# Calculated density and formation energy of crystals that contain aluminium

The table lists density and formation energy for 15 crystals that contain aluminium, calculated with PBEsol in GPAW 26.7.0. Only the mean atomic mass is not a calculated quantity, as it is set by the formula. Calculations of this kind do not show whether all of these crystals can be made, and some exist only on paper.

| crystal | structure | density (g/cm³) | mean atomic mass (u) | formation energy (eV/atom) |
|---|---|---|---|---|
| Al2PN | Pmn2_1 | 2.81 | 24.7 | -0.76 |
| VAlS4 | Cmmm | 3.20 | 34.4 | -0.75 |
| Sc5AlN6 | P31m | 3.69 | 28.0 | -1.80 |
| Al3Ni | C2/m | 4.15 | 34.9 | -0.22 |
| Al5Mo | R-3c | 4.20 | 38.5 | -0.23 |
| Al4CuAg | P4/mmm | 4.44 | 46.6 | 0.06 |
| AlMo4S8 | F-43m | 4.91 | 51.3 | -0.94 |
| Al5In3Bi2Sb4P2 | Cm | 5.16 | 90.4 | -0.08 |
| AlCuTe2 | P3m1 | 5.32 | 86.4 | -0.22 |
| Al3Tl3SbAs2P3 | P31m | 5.68 | 88.2 | -0.09 |
| Li2AlAuAs2 | R3m | 5.90 | 64.6 | -0.44 |
| LaAl2Pd2 | P4/nmm | 6.98 | 81.1 | -0.84 |
| ZnAl2Ga2Pt | R3m | 7.23 | 75.6 | -0.36 |
| AlCoAg | I4mm | 7.97 | 64.6 | -0.09 |
| AlGa7Au4 | Amm2 | 9.59 | 108.6 | -0.30 |

With 9.59 g/cm³, AlGa7Au4 tops the table in density. At the bottom is Al2PN, with 2.81 g/cm³. A higher density mostly goes with a higher mean atomic mass.

Compared with Al5In3Bi2Sb4P2, AlCoAg has a higher density (7.97 g/cm³, 5.16 g/cm³) and still a lower mean atomic mass (64.6 u, 90.4 u). Despite heavier atoms, Al5In3Bi2Sb4P2 is less dense than AlCoAg, since its volume per atom is 29.087 Å³ compared with 13.451 Å³ for AlCoAg. In a further exception, the density of ZnAl2Ga2Pt is higher than that of Al3Tl3SbAs2P3, 7.23 g/cm³ against 5.68 g/cm³, while its mean atomic mass is lower, 75.6 u against 88.2 u. A larger volume per atom, 25.792 Å³ against 17.364 Å³, makes Al3Tl3SbAs2P3 less dense than ZnAl2Ga2Pt, even though its atoms are heavier.